**Calculated energy above the bulk, layer spacing and mean nearest-neighbour distance for sheets that contain tellurium**

Listed below are 14 sheets that contain tellurium with their energy above the bulk, layer spacing and mean nearest-neighbour distance. All values were calculated with PET-OMat-S+D3(BJ) in UPET.

```
crystal        form  energy above the bulk (J/m²)  layer spacing (Å)  mean nearest-neighbour distance (Å)
BiSbTe3    2 layers                           0.4              10.16                                 3.05
BiSb5Te9   2 layers                           0.4              10.12                                 3.02
Sb6Te7Se2  2 layers                           0.4               9.85                                 2.92
Bi2Te2S    3 layers                           0.4               9.75                                 3.00
Sb2TeSeS   3 layers                           0.4               9.37                                 2.79
GaTlTeSe   2 layers                           0.3               8.41                                 2.68
Ga5InTe6   2 layers                           0.3               8.30                                 2.59
HgPbTe2    2 layers                           0.4               8.28                                 2.89
As2Te3     2 layers                           0.6               7.03                                 2.73
WMoTe4     3 layers                           0.6               6.88                                 2.72
TiGeTe6    2 layers                           0.4               6.66                                 2.79
TaIrTe4    2 layers                           0.6               6.50                                 2.71
MoTeS      4 layers                           0.7               6.39                                 2.52
Mo3TeSeS4  2 layers                           0.5               6.38                                 2.44
```

Of all crystals listed, BiSbTe3 has the largest layer spacing, at 10.16 Å, and Mo3TeSeS4 the smallest, at 6.38 Å. The mean nearest-neighbour distance and the layer spacing broadly rise together: the crystals with a larger mean nearest-neighbour distance mostly have a larger layer spacing. An exception is seen with TiGeTe6 and GaTlTeSe: TiGeTe6 has the larger mean nearest-neighbour distance (2.79 Å against 2.68 Å), yet its layer spacing (6.66 Å) is smaller than that of GaTlTeSe (8.41 Å). Likewise, WMoTe4 does not follow the tendency when set beside Ga5InTe6. At 2.72 Å, its mean nearest-neighbour distance is larger than the 2.59 Å of Ga5InTe6, while its layer spacing (6.88 Å) is smaller than that of Ga5InTe6 (8.30 Å). The 4 crystals that contain antimony have a mean layer spacing of 9.88 Å, and the others one of 7.46 Å.